The density, elastic constant C44 and linear thermal expansion coefficient at 300 K of crystals that contain hafnium from calculation

The following table gives 11 crystals that contain hafnium together with their density, elastic constant C44 and linear thermal expansion coefficient at 300 K, as obtained from PBEsol calculations run in VASP.

| crystal | density (g/cm³) | C44 (GPa) | linear thermal expansion at 300 K (×10⁻⁶/K) |
|---|---|---|---|
| HfInAu2 (Heusler) | 15.275 | 62.22 | 13 |
| HfSnTe4 (I-4) | 6.203 | 9.35 | 11 |
| HfAl3B8 (P6/mmm) | 5.445 | 71.72 | 9 |
| ZrHfGe2 (P4/mmm) | 8.805 | 24.06 | 8 |
| HfSiS (P4/nmm) | 8.173 | 98.48 | 8 |
| HfSe (WC type) | 11.403 | 140.35 | 8 |
| HfPtGe (half-Heusler) | 13.058 | 83.55 | 7 |
| ZrHf3N4 (P4/mmm) | 12.385 | 129.38 | 6 |
| Hf2NbC2N (I4mm) | 11.719 | 165.64 | 6 |
| Hf3TiC4 (Pm-3m) | 11.193 | 173.36 | 6 |
| Hf3NbB8 (P6/mmm) | 10.349 | 269.74 | 5 |

At one end of the range is Hf3NbB8, whose elastic constant C44 is highest in the table at 269.74 GPa, and at the other end is HfSnTe4, whose elastic constant C44 is lowest, at 9.35 GPa. The elastic constant C44 runs against the linear thermal expansion coefficient at 300 K here. In most pairs of crystals, the one with the larger linear thermal expansion coefficient at 300 K has the lower elastic constant C44. One exception is worth pointing out: HfAl3B8 has a larger linear thermal expansion coefficient at 300 K than ZrHfGe2 (9 ×10⁻⁶/K against 8 ×10⁻⁶/K), but its elastic constant C44 is higher, 71.72 GPa compared with 24.06 GPa. Another exception is found with HfSe and HfPtGe. HfSe has the larger linear thermal expansion coefficient at 300 K of the two (8 ×10⁻⁶/K against 7 ×10⁻⁶/K), yet its elastic constant C44 is higher than that of HfPtGe (140.35 GPa against 83.55 GPa).